The table below lists minimum direct gap and effective hole mass for 17 crystals that contain selenium. All values were calculated at the PBE level with GPAW. The crystal structures had been relaxed with PBE+D3(BJ) before these calculations.

```
crystal	minimum direct gap (eV)	hole mass (mₑ)
Ga3InSe3S (P3m1)	0.56	0.20
BiSbTeSe2 (R3m)	0.34	0.12
GaInSeS (R3m)	0.77	0.25
Hf3Se2S4 (Cm)	0.73	0.29
W2SeS3 (Cm)	1.52	0.68
WMoSe2S2 (P-6m2)	1.15	0.76
GaIn3Se3S (P3m1)	0.40	0.16
WMoTeSe3 (P2/m)	0.99	1.09
Ga3InSe2S2 (Pm)	0.97	0.27
W4Se7S (Cm)	1.20	0.81
MoSeS (P-6m2)	0.84	0.77
Mo2TeSe3 (P3m1)	1.08	1.20
WSe2 (P6_3/mmc)	1.56	0.83
W3MoSe4S4 (Pm)	1.20	0.78
BiSeCl (Pnma)	1.68	1.05
ZnSnSe2 (R3m)	0.54	0.27
MoSeS (R3m)	1.65	0.78
```

In general, the minimum direct gap is larger where the effective hole mass is larger. The relation is a tendency, not a rule. The tendency does not hold for Mo2TeSe3 compared with MoSeS (R3m). With a larger effective hole mass (1.20 mₑ, against 0.78 mₑ for MoSeS (R3m)), Mo2TeSe3 has a smaller minimum direct gap, 1.08 eV against 1.65 eV. BiSeCl has the largest minimum direct gap in this set (1.68 eV). The smallest value is that of BiSbTeSe2 (0.34 eV).